Each row of the table is one of 6 crystals that contain molybdenum. The columns hold shear modulus and product of resistivity and mean free path. These were obtained from calculations with PBEsol in the unnamed code.

```
crystal            shear modulus (GPa)  resistivity × mean free path (×10⁻¹⁶ Ω m²)
ZrNbMo2 (Heusler)                 45.8                                         5.2
TaNbMo2 (P4/mmm)                  90.0                                         6.6
NbMo (Cmme)                       87.3                                         6.8
NbAlMo2 (P4/mmm)                  78.3                                         9.7
VMoSi4 (C2/m)                    160.9                                        16.9
MoSiGe (F222)                    102.3                                        36.5
```

Crystals with a higher shear modulus mostly have a larger product of resistivity and mean free path as well. The tendency does not hold for every pair. For TaNbMo2, the shear modulus is higher than for NbAlMo2 (90.0 GPa and 78.3 GPa), but the product of resistivity and mean free path is smaller (6.6 ×10⁻¹⁶ Ω m² and 9.7 ×10⁻¹⁶ Ω m²). The product of resistivity and mean free path is largest for MoSiGe (36.5 ×10⁻¹⁶ Ω m²) and smallest for ZrNbMo2 (5.2 ×10⁻¹⁶ Ω m²).